## Computed electron affinity and band gap of films with (010) faces that contain oxygen

Each row is one of 19 films with (010) faces that contain oxygen, and the columns give the electron affinity and band gap. The numbers are calculated, using r2SCAN as implemented in VASP. We took the structures as relaxed with PBEsol and did not relax them again.

```
crystal	crystal structure	film	electron affinity (eV)	band gap (eV)
TiO2(010)	Pnma	7.5 Å	4.356	3.729
Ta2O5(010)	Cmmm	13.0 Å	4.540	1.327
TaNbO5(010)	P2_1/m	5.7 Å	3.768	2.664
GeSnO4(010)	P2_1/c	9.8 Å	6.331	1.714
NbNO(010)	P2_1/c	5.0 Å	2.050	1.198
K3S2Cl3O7(010)	–	8 Å, S at the surface	2.624	3.795
SiGeN2O(010)	Cm	4.5 Å	5.381	1.160
MgSnO2(010)	P2_1/m	3.5 Å	2.737	2.163
HfO2(010)	–	8 Å, Hf at the surface	1.512	2.308
La3YO6(010)	Cm	5.8 Å	0.940	3.029
Sr2ZnWO6(010)	P2_1/c	11.2 Å	3.763	2.505
NaHO(010)	P2_1/m	5.1 Å	1.353	3.086
K2PdO2(010)	Immm	10.5 Å	1.558	0.433
ZrHfSeO3(010)	–	10 Å, Se at the surface	4.538	2.228
HfTiO4(010)	P2_12_12	10.1 Å	3.845	3.235
Hf3SiO8(010)	Cmmm	9.9 Å	4.752	2.698
TiGeO4(010)	Cmmm	12.9 Å	6.422	1.745
SiO2(010)	Pna2_1	10.6 Å	4.014	4.338
SiGeO4(010)	Pmn2_1	17.3 Å	5.034	3.774
```

If you look for a relation between the band gap and the electron affinity here, you won't find a clear one. If you scan the band gap column, the top value belongs to SiO2(010) with 4.338 eV and the bottom value to K2PdO2(010) with 0.433 eV. K3S2Cl3O7(010) and SiGeO4(010) have nearly the same band gap, 3.795 eV and 3.774 eV, but their electron affinity differs clearly: 2.624 eV against 5.034 eV.